Using VASP at the PBEsol level, we calculated the density and volume per atom of 12 crystals that contain selenium. The values are listed below. The mean atomic mass needs no calculation, since it follows from the formula alone.

| crystal | structure | density (g/cm³) | mean atomic mass (u) | volume per atom (Å³) |
|---|---|---|---|---|
| ZnSe | P4/nmm | 5.4 | 72.2 | 22.4 |
| Ti3Se | P-6m2 | 5.5 | 55.6 | 16.9 |
| GeSe | rock salt | 5.8 | 75.8 | 21.5 |
| Pb2Se | Pn-3m | 6.2 | 164.5 | 43.8 |
| CdSe | I4mm | 6.6 | 95.7 | 24.1 |
| InSe2 | P4/nmm | 6.6 | 90.9 | 22.9 |
| EuSe | rock salt | 7.1 | 115.5 | 27.1 |
| Cd3Se | I4/mmm | 7.5 | 104.1 | 23.2 |
| SnPb3Se4 | Cmmm | 7.9 | 132.0 | 27.9 |
| PtSe2 | rutile | 9.1 | 117.7 | 21.5 |
| PbSe | CsCl type | 9.3 | 143.1 | 25.4 |
| PtSe | WC type | 12.3 | 137.0 | 18.4 |

- PtSe has the highest density in the table, at 12.3 g/cm³, whereas the lowest density belongs to ZnSe, at 5.4 g/cm³.
- As the density becomes higher, the mean atomic mass mostly becomes higher too, with some exceptions.
- Compare Cd3Se with Pb2Se: Cd3Se has the higher density (7.5 g/cm³ against 6.2 g/cm³) but the lower mean atomic mass (104.1 u against 164.5 u).
- Why is Pb2Se less dense than Cd3Se despite its heavier atoms? Its atoms occupy more room, 43.8 Å³ per atom compared with 23.2 Å³, and density is the mean atomic mass divided by the volume per atom.